**Electron affinity, minimum direct gap and ionisation energy across films that contain gallium**

Take 6 films that contain gallium. Their electron affinity, minimum direct gap and ionisation energy were worked out with PBEsol in GPAW, and that is what the table shows. The crystal structures were relaxed beforehand with HSE06, and these calculations start from those structures.

| crystal | crystal structure | film | electron affinity (eV) | minimum direct gap (eV) | ionisation energy (eV) |
|---|---|---|---|---|---|
| ScGaN2(10-10) | R-3m | 3.6 Å | 3.5 | 1.411 | 4.44 |
| Al4GaAsP4(010) | Cm | 3.9 Å | 3.6 | 2.291 | 5.78 |
| GaCdSbSe(11-20) | R3m | 10.8 Å | 4.0 | 1.041 | 5.02 |
| Ga2In2Te5S(010) | Cm | 4.2 Å | 4.1 | 1.280 | 5.36 |
| GaHO2(010) | Pnma | 5.9 Å | 4.4 | 2.965 | 7.37 |
| TaGaO4(010) | P2/c | 11.2 Å | 4.5 | 3.004 | 7.51 |

If you run down the column, TaGaO4(010) has the highest ionisation energy at 7.51 eV, and ScGaN2(10-10) has the lowest at 4.44 eV. The electron affinity and the ionisation energy go the same way on the whole, in that the larger the one, the higher the other, as a rule rather than without fail. Compare GaCdSbSe(11-20) with Al4GaAsP4(010). The electron affinity is larger for GaCdSbSe(11-20) (4.0 eV against 3.6 eV), but the ionisation energy of GaCdSbSe(11-20) is lower (5.02 eV against 5.78 eV).